A comparison of mean nearest-neighbour distance and surface energy across films with (010) faces

Calculations with EAM in LAMMPS provide the mean nearest-neighbour distance and surface energy of 16 films with (010) faces, which are set out in the table below.

```
crystal       crystal structure    film  mean nearest-neighbour distance (Å)  surface energy (J/m²)
Fe3Ni2(010)                Fmmm   7.5 Å                                2.426                    1.6
Fe3Co(010)                 Cmmm   5.9 Å                                2.446                    1.6
CoCu5Pt(010)                 Cm   5.2 Å                                2.490                    2.1
NiCu5(010)                 Cmmm  21.2 Å                                2.533                    1.5
TaAgW3(010)                  Cm   4.6 Å                                2.706                    1.8
W3Mo2(010)                 Fmmm   9.0 Å                                2.716                    2.4
TaWMo(010)                 Amm2   4.5 Å                                2.721                    2.2
Ta3WMo2(010)               Amm2   4.8 Å                                2.725                    2.5
TaW3Mo(010)                Fmm2   9.0 Å                                2.730                    2.4
TiW7(010)                  Cmmm   6.7 Å                                2.732                    2.4
TiW2(010)                  Cmmm  13.5 Å                                2.736                    1.8
TiW5(010)                  Cmmm  20.2 Å                                2.737                    2.7
TaMo(010)                  Cmmm   9.2 Å                                2.742                    2.2
TiW(010)                   Cmmm   9.1 Å                                2.753                    1.9
Ta2W(010)                  Fmmm   9.2 Å                                2.770                    2.2
AgAu2(010)                 Immm   6.1 Å                                2.804                    1.0
```

Within this set, AgAu2(010) has the largest mean nearest-neighbour distance, at 2.804 Å, whereas Fe3Ni2(010) has the smallest mean nearest-neighbour distance, at 2.426 Å. The surface energy offers little guidance as to the mean nearest-neighbour distance here, since the two show no clear connection across the table.